# Table of volume per atom and band gap for crystals that contain yttrium

In the table, 13 crystals that contain yttrium are listed together with their volume per atom and band gap, obtained from LDA calculations performed in SIESTA. Unlike the other columns, the mean atomic mass is obtained directly from the composition.

```
crystal    structure  volume per atom (Å³)  band gap (eV)  mean atomic mass (u)
YRh5          P6/mmm                16.051            0.0                100.58
Y3TlC          Pm-3m                22.453            0.0                 96.62
YSc3N          Pm-3m                18.583            0.0                 47.56
YSc3Cu4        Im-3m                16.553            0.0                 59.74
YScN2           R-3m                12.458            0.0                 40.47
YGe             Cmcm                21.563            0.0                 80.77
YAl2N3          Immm                10.356            1.2                 30.82
YGaN2           R-3m                11.602            1.4                 46.66
YAl2InN4        C2/m                10.668            1.9                 39.21
YBiCl6        P4/mmm                36.364            2.3                 63.82
Y2BrNF2        P-6m2                16.860            2.4                 51.62
YAl5N6          P3m1                11.279            2.5                 25.65
Sr2YTaF12       C222                13.354            4.5                 42.07
```

- The volumes per atom range from 10.356 Å³ for YAl2N3 to 36.364 Å³ for YBiCl6.
- When the crystals are compared in pairs, the one with the larger volume per atom usually also has the higher mean atomic mass.
- A counterexample is YSc3N, whose volume per atom (18.583 Å³) is larger than that of YRh5 (16.051 Å³) but whose mean atomic mass (47.56 u) is lower than the value for YRh5 (100.58 u).
- For the subset of 7 crystals that contain nitrogen, the average volume per atom amounts to 13.115 Å³, whereas the other crystals average 21.056 Å³.